**Results: transverse speed of sound, formation energy and minimum optical phonon frequency of crystals that contain titanium**

This page collects the transverse speed of sound, formation energy and minimum optical phonon frequency of 12 crystals that contain titanium, as calculated with PET-OMat-S in UPET. The mean atomic mass depends only on the formula, so it is not an outcome of the calculations.

| crystal | mean atomic mass (u) | transverse speed of sound (km/s) | formation energy (eV/atom) | min. optical phonon at Γ (cm⁻¹) |
|---|---|---|---|---|
| TiCoCu2Se4 (I-42m) | 69 | 1.53 | -0.41 | 52.1 |
| Ti3CoPd2Ge3 (Amm2) | 70 | 2.86 | -0.64 | 61.0 |
| TiTa2CrN4 (P3m1) | 65 | 2.36 | -0.86 | 74.2 |
| NaTiBrN (R3m) | 41 | 2.94 | -1.03 | 82.1 |
| Zr2Ti2VN5 (Immm) | 40 | 4.56 | -1.58 | 93.7 |
| TiWC (Pna2_1) | 81 | 3.10 | -0.48 | 102.5 |
| Ti2CuW (P4/mmm) | 86 | 2.20 | -0.07 | 135.7 |
| TiNiRuW (P4mm) | 98 | 2.59 | -0.17 | 136.6 |
| Ti2VCN2 (Immm) | 31 | 5.58 | -1.28 | 164.0 |
| ZrTiN2 (P4/mmm) | 42 | 4.63 | -1.73 | 216.4 |
| Ti5VC6 (C2/m) | 30 | 5.91 | -0.81 | 223.1 |
| TiAl (P4/mmm) | 37 | 4.03 | -0.41 | 266.4 |

The transverse speed of sound is highest for Ti5VC6 and lowest for TiCoCu2Se4, at 5.91 km/s and 1.53 km/s respectively. On the whole, crystals with a higher transverse speed of sound have a lower mean atomic mass, though the trend is not strict. One exception is TiWC against TiTa2CrN4: TiWC has the higher transverse speed of sound (3.10 km/s against 2.36 km/s), yet its mean atomic mass is higher, at 81 u compared with 65 u. Of the crystals in the table, 3 contain vanadium. Their mean transverse speed of sound is 5.35 km/s, while that of the others is 2.92 km/s.